The table lists the density of states near the Fermi level and lattice parameter a of 14 crystals of space group P4mm that contain nitrogen. All values were calculated with LDA in VASP 6.6.1.

| crystal | DOS within 0.2 eV of the Fermi level (states/eV per atom) | a (Å) |
|---|---|---|
| TiRu2WN2 | 0.70 | 2.948 |
| TiRu2MoN2 | 0.77 | 2.950 |
| ZrRu2MoN2 | 0.77 | 2.964 |
| TiCrRu2N2 | 1.23 | 2.968 |
| HfRu2MoN2 | 0.75 | 2.970 |
| TaNbV2CN3 | 0.60 | 2.982 |
| TaNbCr2CN3 | 0.62 | 2.987 |
| HfTiRu2N2 | 1.17 | 2.990 |
| TaNbW2CN3 | 0.36 | 3.007 |
| HfCrW2N2 | 0.35 | 3.027 |
| HfVW2N2 | 0.43 | 3.062 |
| HfW2MoN2 | 0.33 | 3.072 |
| ZrHfW2N2 | 0.70 | 3.111 |
| Hf2TaNbCN3 | 0.35 | 3.141 |

The lattice parameter a tends to be smaller in crystals whose density of states near the Fermi level is higher. An exception is HfTiRu2N2. Its density of states near the Fermi level is higher than that of TiRu2WN2 (1.17 states/eV per atom against 0.70 states/eV per atom), but its lattice parameter a is larger: 2.990 Å against 2.948 Å.

Crystals that contain ruthenium (6 of them) have a mean lattice parameter a of 2.965 Å, compared with 3.049 Å for the others. Hf2TaNbCN3 has the largest lattice parameter a, at 3.141 Å, and TiRu2WN2 the smallest, at 2.948 Å. The lattice parameter a increases steadily down the group (TiRu2MoN2 2.950 Å, ZrRu2MoN2 2.964 Å, HfRu2MoN2 2.970 Å).